Table of minimum direct gap, electron affinity and ionisation energy: films that contain oxygen

This page collects calculated values of minimum direct gap, electron affinity and ionisation energy for 9 films that contain oxygen. All calculations were carried out in VASP 6.6.1 with HSE06. Before these calculations, all structures were relaxed with r2SCAN.

```json
[
  {"crystal": "NaIO4(001)", "crystal structure": "I4_1/a", "film": "5.9 Å", "minimum direct gap (eV)": 4.364, "electron affinity (eV)": 5.21, "ionisation energy (eV)": 9.6},
  {"crystal": "V2CdO6(010)", "crystal structure": "C2/m", "film": "3.6 Å", "minimum direct gap (eV)": 4.142, "electron affinity (eV)": 4.23, "ionisation energy (eV)": 8.4},
  {"crystal": "KTcO4(001)", "crystal structure": "I4_1/a", "film": "9.4 Å", "minimum direct gap (eV)": 4.836, "electron affinity (eV)": 3.92, "ionisation energy (eV)": 8.8},
  {"crystal": "TiO2(11-20)", "crystal structure": "P6_222", "film": "6.7 Å", "minimum direct gap (eV)": 4.259, "electron affinity (eV)": 3.64, "ionisation energy (eV)": 7.9},
  {"crystal": "MgZnO2(11-20)", "crystal structure": "P3m1", "film": "8.2 Å", "minimum direct gap (eV)": 3.788, "electron affinity (eV)": 3.00, "ionisation energy (eV)": 6.8},
  {"crystal": "ThGeO4(001)", "crystal structure": "I4_1/a", "film": "11.5 Å", "minimum direct gap (eV)": 5.596, "electron affinity (eV)": 2.26, "ionisation energy (eV)": 7.9},
  {"crystal": "BaCeO3(001)", "crystal structure": "Pnma", "film": "12.4 Å", "minimum direct gap (eV)": 4.050, "electron affinity (eV)": 2.04, "ionisation energy (eV)": 6.1},
  {"crystal": "Sc2O3(100)", "crystal structure": "C2/m", "film": "16.9 Å", "minimum direct gap (eV)": 5.529, "electron affinity (eV)": 2.02, "ionisation energy (eV)": 7.5},
  {"crystal": "ScTaO4(010)", "crystal structure": "P-1", "film": "5.1 Å", "minimum direct gap (eV)": 3.587, "electron affinity (eV)": 1.20, "ionisation energy (eV)": 4.8}
]
```

Of all entries, NaIO4(001) shows the largest electron affinity (5.21 eV). At the other end stands ScTaO4(010), with 1.20 eV. In general, the ionisation energy rises with the electron affinity, though not in every case. One departure concerns V2CdO6(010) and KTcO4(001). The electron affinity is 4.23 eV for V2CdO6(010) and 3.92 eV for KTcO4(001), while the ionisation energy is 8.4 eV and 8.8 eV respectively, so the ionisation energy of V2CdO6(010) is lower despite the larger electron affinity.